## Calculated transverse speed of sound, elastic constant C13 and elastic constant C12 of crystals of space group P6_222

The table below lists the transverse speed of sound, elastic constant C13 and elastic constant C12 of 12 crystals of space group P6_222, as calculated with MACE-MPA-0 in MACE 0.3.16.

\begin{tabular}{lrrr}
\hline
crystal & transverse speed of sound (km/s) & C13 (GPa) & C12 (GPa) \\
\hline
MoSn2 & 2.31 & 74.35 & 44.0 \\
MoPb2 & 1.57 & 69.42 & 36.7 \\
Mg2Co & 2.64 & 37.61 & 51.2 \\
CaSeO4 & 3.10 & 36.75 & 37.7 \\
VSi2 & 5.63 & 129.33 & 97.0 \\
MoSi2 & 5.27 & 168.49 & 109.2 \\
NbSi2 & 4.90 & 155.23 & 104.8 \\
CaTeO4 & 2.26 & 29.24 & 36.5 \\
TiSi2 & 5.29 & 106.11 & 60.6 \\
CrSi2 & 5.25 & 136.04 & 84.4 \\
VGa2 & 2.49 & 69.15 & 91.0 \\
Mg2Pd & 2.35 & 38.76 & 46.8 \\
\hline
\end{tabular}

Looking down the column for elastic constant C12, we find the highest value for MoSi2 (109.2 GPa) and the lowest for CaTeO4 (36.5 GPa). By and large, elastic constant C13 and elastic constant C12 rise together in this table, with a higher elastic constant C13 usually meaning a higher elastic constant C12. The tendency has exceptions. One is MoPb2, which has a higher elastic constant C13 than Mg2Co (69.42 GPa against 37.61 GPa) but an elastic constant C12 of 36.7 GPa, lower than the 51.2 GPa of Mg2Co. The 5 crystals that contain silicon have a mean elastic constant C12 of 91.2 GPa, the others one of 49.1 GPa. With an elastic constant C13 of 69.42 GPa, MoPb2 is very close to VGa2, at 69.15 GPa. The elastic constant C12 is another matter: 36.7 GPa for MoPb2, 91.0 GPa for VGa2.